For this part of the work we calculated the band gaps of 16 crystals that contain gallium, using HSE06 as implemented in VASP 6.6.1, and the results are collected in the table below. We took the crystal structures as relaxed earlier with PBE. The column for mean atomic mass is derived from the formulas alone and required no calculation.

```
crystal            structure  mean atomic mass (u)  band gap (eV)
AlGaO3      cubic perovskite                 28.94           0.00
Sc3GaN4                Pm-3m                 32.58           0.47
YGaO3                   R-3c                 41.33           5.41
AlGa3S6                   Cm                 42.85           2.13
GaCuPCl                  R3m                 49.92           2.55
AlGa2AsP2               P3m1                 50.55           2.04
Y2GaInN4               P-42m                 52.30           1.60
AlGa2SbN2               P3m1                 52.70           0.00
LaGaIn2O6                 R3                 53.43           3.32
Ga4AsP3                P-43m                 55.84           1.96
Ga4AsP3                P-4m2                 55.84           2.11
Ga3SbP2                 P3m1                 65.48           0.30
GaInAsN                 P3m1                 68.37           0.00
GaAs               rock salt                 72.32           0.00
AlGa2Sb2As              P3m1                 80.81           0.00
CsGaTeS                   Cc                 90.57           3.15
```

Knowing the band gap of a crystal in this table tells us little about its mean atomic mass. For the rest of the table the mean band gap is 1.90 eV, whereas for the 3 crystals that contain antimony it is 0.10 eV.